Crystals of space group I4_1/amd: density and volume per atom

Listed: density and volume per atom of 7 crystals of space group I4_1/amd. All values were calculated with r2SCAN in the unnamed code.

```
crystal	density (g/cm³)	volume per atom (Å³)
Pb	10.69	32.178
ThPb	11.85	30.788
TiSe2	4.96	22.961
TiS2	3.09	20.069
LuPO4	6.52	11.460
TiO2	3.88	11.399
ReB	16.24	10.071
```

Density: maximum for ReB (16.24 g/cm³), minimum for TiS2 (3.09 g/cm³). No clear relation between the volume per atom and the density is seen in this table.

The mean atomic mass in u, divided by the volume per atom in Å³ and multiplied by 1.6605, gives the density in g/cm³. A mean density of 3.98 g/cm³ is found for the 3 crystals that contain titanium, against 11.32 g/cm³ for the rest.